### Films with (11-20) faces compared by band gap, electron affinity and ionisation energy

The table lists the band gap, electron affinity and ionisation energy of 10 films with (11-20) faces, calculated with PBE+D3(BJ) in SIESTA 5.4.2. Structural relaxation had been carried out beforehand with r2SCAN.

```
crystal           crystal structure    film  band gap (eV)  electron affinity (eV)  ionisation energy (eV)
CsCd4P3(11-20)                 R-3m  10.9 Å           0.29                    3.40                     3.7
Al2AsP(11-20)                   R3m   5.9 Å           0.34                    4.90                     5.2
CaAgAs(11-20)              P6_3/mmc   4.4 Å           0.67                    3.06                     3.7
GaAlAs2(11-20)                  R3m  10.1 Å           0.86                    4.16                     5.0
InB3Sb2P2(11-20)                R3m   3.7 Å           1.03                    3.86                     4.9
NaBiS2(11-20)                  R-3m  16.3 Å           1.60                    3.01                     4.6
CaSb2O6(11-20)                P-31m   8.0 Å           1.78                    5.11                     6.9
In3AsP2(11-20)                 P3m1   4.3 Å           1.84                    3.34                     5.2
MgZnSe2(11-20)                 P3m1   8.3 Å           2.68                    3.39                     6.1
CaClF(11-20)               P6_3/mmc   5.9 Å           5.18                    1.15                     6.3
```

With 5.18 eV, CaClF(11-20) has the largest band gap in the table, while CsCd4P3(11-20) has the smallest, 0.29 eV. The ionisation energy and the band gap tend to increase together: crystals with a higher ionisation energy mostly have a larger band gap. The trend is broken by Al2AsP(11-20) and NaBiS2(11-20). With 5.2 eV, Al2AsP(11-20) has a higher ionisation energy than NaBiS2(11-20) with 4.6 eV, but the band gap of Al2AsP(11-20) (0.34 eV) is smaller than that of NaBiS2(11-20) (1.60 eV). CaSb2O6(11-20) and MgZnSe2(11-20) form another exception. Although CaSb2O6(11-20) has a higher ionisation energy than MgZnSe2(11-20) (6.9 eV and 6.1 eV), the band gap of CaSb2O6(11-20) (1.78 eV) is smaller than that of MgZnSe2(11-20) (2.68 eV). For the 3 crystals that contain calcium, the mean band gap is 2.54 eV. The rest have a mean of 1.23 eV.